We start with 10 crystals that contain ruthenium. Their mean nearest-neighbour distance, formation energy and density were calculated with PET-OMat-S in UPET 0.3.1, and the table shows the results.

```
crystal,structure,mean nearest-neighbour distance (Å),formation energy (eV/atom),density (g/cm³)
HfTiRu4Si4,P4/mmm,2.482,-0.6120,8.022
Hf3Ru3BiAsP,P-6,2.575,-0.5918,12.263
IrRuSi4,R-3m,2.460,-0.4007,7.224
Co2NiRuSi8,C2/m,2.332,-0.3892,5.113
TaNbCo2Ru2,Imm2,2.590,-0.1209,11.606
Fe2RuSn3,Imma,2.639,-0.0185,8.426
RhRu3,Pmm2,2.659,0.0103,12.194
IrRu,R-3m,2.692,0.0121,17.207
PtRu,Pmn2_1,2.659,0.0368,16.701
PtRu5,Pmmm,2.656,0.0641,13.759
```

Crystals with a larger mean nearest-neighbour distance tend to have a higher formation energy as well, although the trend is not strict. HfTiRu4Si4 and Co2NiRuSi8 are an example that does not fit. Although the mean nearest-neighbour distance of HfTiRu4Si4 is larger (2.482 Å, versus 2.332 Å for Co2NiRuSi8), its formation energy is lower (-0.6120 eV/atom, versus -0.3892 eV/atom). We see a further exception when IrRu is compared with PtRu5. Here IrRu has the larger mean nearest-neighbour distance, 2.692 Å against 2.656 Å for PtRu5. Its formation energy, however, is lower: 0.0121 eV/atom for IrRu and 0.0641 eV/atom for PtRu5. At one end of the range is PtRu5, whose formation energy is highest in the table at 0.0641 eV/atom, and at the other end is HfTiRu4Si4, whose formation energy is lowest, at -0.6120 eV/atom. It helps to split the table in two. Of the crystals, 3 contain silicon, and their mean formation energy is -0.4673 eV/atom, whereas the other crystals have a mean of -0.0868 eV/atom.